**Calculated change in volume per atom and distance to the site's neighbours of point defects in crystals that contain niobium**

Calculated values of change in volume per atom and distance to the site's neighbours are reported here for 10 point defects in crystals that contain niobium. All calculations used r2SCAN as implemented in VASP 6.6.1.

| crystal | crystal structure | defect | change in volume (%) | mean distance to neighbours (Å) |
|---|---|---|---|---|
| Ti2NbCN2 | Imm2 | 25% P | 10.43 | 2.4215 |
| TaNbP2 | C2 | 11.1% Ti | -0.15 | 2.5201 |
| TaNbCN | R3m | Cl-doped, cell of 28 atoms | 3.51 | 2.5801 |
| NbPbS2 | P6_3/mmc | 6.25% Se | 1.07 | 2.5941 |
| Nb2Co3Ru3 | P-4m2 | 8.33% Au | 0.68 | 2.7193 |
| Nb4GaSe8 | F-43m | 12.5% Te | 2.12 | 2.7291 |
| Nb3Mo13 | Pm-3m | Re-doped, cell of 32 atoms | -0.21 | 2.7358 |
| Ta3Nb | Fm-3m | Li-doped, cell of 32 atoms | -0.69 | 2.8075 |
| Nb3Te | Pm-3n | 25% Se | -1.85 | 2.9002 |
| NbW2 | cubic Laves | Na-doped, cell of 24 atoms | 0.36 | 3.1343 |

The largest change in volume per atom in the table belongs to Ti2NbCN2 with 25% P (10.43 %), the smallest to Nb3Te with 25% Se (-1.85 %). Crystals with a larger change in volume per atom tend to have a smaller distance to the site's neighbours. Compared with TaNbP2 with 11.1% Ti, Nb4GaSe8 with 12.5% Te has a larger change in volume per atom (2.12 % against -0.15 %) but a larger distance to the site's neighbours (2.7291 Å against 2.5201 Å), contrary to the tendency.